I computed the density and formation energy of 8 crystals of space group P3m1 that contain carbon at the SevenNet-0 level with SevenNet, and the table below summarizes the values.

```
crystal     density (g/cm³)  formation energy (eV/atom)
TiWC                 10.399                       −0.56
NbCr2CN2              6.805                       −0.33
Si3GeSn2C4            5.055                        0.25
Zr4Hf2CO5             9.067                       −2.13
ZrWC                 10.887                       −0.38
GeC                   5.767                        0.41
Si3C5                 3.301                        0.32
HfWC                 14.439                       −0.45
```

There is a general tendency for the formation energy to be lower when the density is higher. The tendency does not hold for ZrWC and Zr4Hf2CO5. The density of ZrWC is higher (10.887 g/cm³, against 9.067 g/cm³ for Zr4Hf2CO5). Its formation energy is higher (−0.38 eV/atom, against −2.13 eV/atom). The mean density is 11.908 g/cm³ among the 3 crystals that contain tungsten and 5.999 g/cm³ among the others.